### Crystals with the wurtzite structure compared by Debye temperature, elastic constant C33, lattice parameter c and elastic constant C13

The Debye temperature, elastic constant C33, lattice parameter c and elastic constant C13 of 6 crystals with the wurtzite structure were calculated with rev-vdW-DF2 in CP2K and are gathered in the table that follows.

```
crystal  elastic Debye temperature (K)  C33 (GPa)  c (Å)  C13 (GPa)
GeSn                               242      98.60  7.237         18
BP                                1067     451.16  5.309         21
AlP                                541     174.73  6.383         40
WC                                 324     583.07  5.989        224
WN                                 342     671.11  6.431        242
InN                                365     210.26  5.807         78
```

The Debye temperature ranges from 242 K for GeSn to 1067 K for BP. Sorting the table by lattice parameter c shows the Debye temperature changing in the opposite direction in most cases, if not in all. Among the crystals that break the pattern are AlP and WC, where a larger lattice parameter c for AlP (6.383 Å against 5.989 Å) goes with a higher Debye temperature (541 K against 324 K).